Table of elastic constant C11, Young's modulus, Fermi velocity and elastic constant C12 for crystals of space group P6/mmm

This entry lists 11 crystals of space group P6/mmm together with their elastic constant C11, Young's modulus, Fermi velocity and elastic constant C12, which I obtained from PBEsol calculations in the unnamed plane-wave code.

```
crystal  C11 (GPa)  Young's modulus (GPa)  mean Fermi velocity (×10⁵ m/s)  C12 (GPa)
NaHg2           66                     38                           9.459         33
LaAg2          121                     53                           4.061         80
LiCu2          160                     63                           9.897         79
NaAu2          134                     66                          12.695         79
YGa2           191                    142                           6.433         54
Hf             209                    162                           3.654         82
HfAl2          187                    166                           5.902         84
Cu2Mo          345                    240                           2.933        143
TaB2           625                    522                           8.893        148
NbB2           618                    529                           8.294        123
VB2            712                    599                           5.034        125
```

As a rule, a higher elastic constant C11 goes with a higher Young's modulus in this table. LiCu2 does not fit this: its elastic constant C11 is higher than that of NaAu2 (160 GPa against 134 GPa), yet its Young's modulus is lower (63 GPa against 66 GPa). In this set the Young's modulus is lowest for NaHg2 (38 GPa) and highest for VB2 (599 GPa).